Results for crystals that contain selenium: minimum direct gaps

Below are minimum direct gaps for 11 crystals that contain selenium. These are calculated values, obtained with PBEsol in Quantum ESPRESSO. The atomic mass column is taken from the formula. It was not calculated.

```json
[
  {"crystal": "Mg2SeS", "structure": "R-3m", "mean atomic mass (u)": 39.91, "minimum direct gap (eV)": 2.656},
  {"crystal": "Ge4SnTe4Se", "structure": "R3m", "mean atomic mass (u)": 99.86, "minimum direct gap (eV)": 0.398},
  {"crystal": "Zr3HfSe8", "structure": "Amm2", "mean atomic mass (u)": 90.33, "minimum direct gap (eV)": 0.366},
  {"crystal": "Cd2SeS", "structure": "R3m", "mean atomic mass (u)": 83.96, "minimum direct gap (eV)": 0.568},
  {"crystal": "Rb2Se3", "structure": "Cmc2_1", "mean atomic mass (u)": 81.57, "minimum direct gap (eV)": 0.877},
  {"crystal": "Mg2Zn2TeSe3", "structure": "R3m", "mean atomic mass (u)": 67.99, "minimum direct gap (eV)": 0.421},
  {"crystal": "GaInSe3", "structure": "C2/m", "mean atomic mass (u)": 84.29, "minimum direct gap (eV)": 1.055},
  {"crystal": "Rb2Se", "structure": "antifluorite", "mean atomic mass (u)": 83.30, "minimum direct gap (eV)": 2.172},
  {"crystal": "ZnCd4Te3Se2", "structure": "R3m", "mean atomic mass (u)": 105.58, "minimum direct gap (eV)": 0.182},
  {"crystal": "MgHg2SeS2", "structure": "I-4m2", "mean atomic mass (u)": 94.76, "minimum direct gap (eV)": 0.164},
  {"crystal": "Zn8SeS7", "structure": "P3m1", "mean atomic mass (u)": 51.65, "minimum direct gap (eV)": 1.562}
]
```

Of all crystals listed, Mg2SeS has the largest minimum direct gap (2.656 eV) and MgHg2SeS2 the smallest (0.164 eV). In most cases, the crystal with the larger minimum direct gap has the lower mean atomic mass.

The tendency does not hold for GaInSe3 and Mg2Zn2TeSe3. Here GaInSe3 has the larger minimum direct gap, 1.055 eV against 0.421 eV, but a higher mean atomic mass, 84.29 u against 67.99 u. Mean minimum direct gap: 0.334 eV for the 3 crystals that contain tellurium, 1.177 eV for the rest.